Band gap and mean nearest-neighbour distance computed for films that contain tellurium

For this table I ran GPAW with PBEsol on 13 films that contain tellurium and took their band gap and mean nearest-neighbour distance from the output.

```
crystal          crystal structure                     film  band gap (eV)  mean nearest-neighbour distance (Å)
K4TeSe(11-20)                 R-3m                   11.1 Å           1.83                                3.262
Pb5TeSe4(100)                 C2/m                   18.9 Å           0.44                                2.940
MnCdTe2(11-20)               P-3m1                    4.1 Å           0.45                                2.825
CdHg2Te3(010)                 Imm2                    6.9 Å           1.05                                2.770
NbBiTe4(100)                Pmn2_1                    5.7 Å           0.37                                2.737
Cd3Te2Se(100)                I-4m2                    6.7 Å           1.34                                2.683
VSbTe4(100)                 Pmn2_1                    7.2 Å           0.00                                2.614
ZnAlSbTe(11-20)                R3m                    8.7 Å           1.16                                2.613
RhTe2(10-10)             CdI2 type                   13.5 Å           0.00                                2.585
NiTe(10-10)                      –  10 Å, Te at the surface           0.00                                2.564
CoTe(10-10)              NiAs type                    6.7 Å           0.00                                2.517
PdTeSe(11-20)                 P3m1                    3.9 Å           0.15                                2.516
Fe3Te4S2(010)                    –    9 Å, S at the surface           0.00                                2.354
```

Where the band gap is larger, the mean nearest-neighbour distance is mostly larger as well. I'd point out Cd3Te2Se(100) and Pb5TeSe4(100) as a counterexample. Cd3Te2Se(100) has a band gap of 1.34 eV and Pb5TeSe4(100) one of 0.44 eV, while their mean nearest-neighbour distances are 2.683 Å and 2.940 Å, so the mean nearest-neighbour distance of Cd3Te2Se(100) is smaller. K4TeSe(11-20) comes out on top in mean nearest-neighbour distance at 3.262 Å, while Fe3Te4S2(010) sits at the bottom with 2.354 Å.